Worked example: the mean nearest-neighbour distance, elastic constant C11 and elastic constant C13 of crystals that contain iridium

The table below lists the mean nearest-neighbour distance, elastic constant C11 and elastic constant C13 of 6 crystals that contain iridium. All values were calculated with MACE-MPA-0 in MACE.

```
crystal     structure  mean nearest-neighbour distance (Å)  C11 (GPa)  C13 (GPa)
TiIrO3            R3c                                2.025      341.2      239.4
NiIr2SiGe2       P3m1                                2.496      208.4       66.0
PdIrGe       P6_3/mmc                                2.572      216.0      153.7
TaCo2Ir        P4/mmm                                2.648      462.6      208.8
NiAgIr6         P-6m2                                2.690      469.3      203.4
Ag3Ir3Sb2        P4mm                                2.808      177.8       86.0
```

The elastic constant C11 ranges from 177.8 GPa for Ag3Ir3Sb2 to 469.3 GPa for NiAgIr6. When we compare elastic constant C13 and elastic constant C11, we find that the two tend to rise together: a higher elastic constant C13 mostly goes with a higher elastic constant C11. The tendency does not hold for every pair. Compare TiIrO3 and NiAgIr6: TiIrO3 has the higher elastic constant C13 (239.4 GPa against 203.4 GPa), while its elastic constant C11 is lower (341.2 GPa against 469.3 GPa).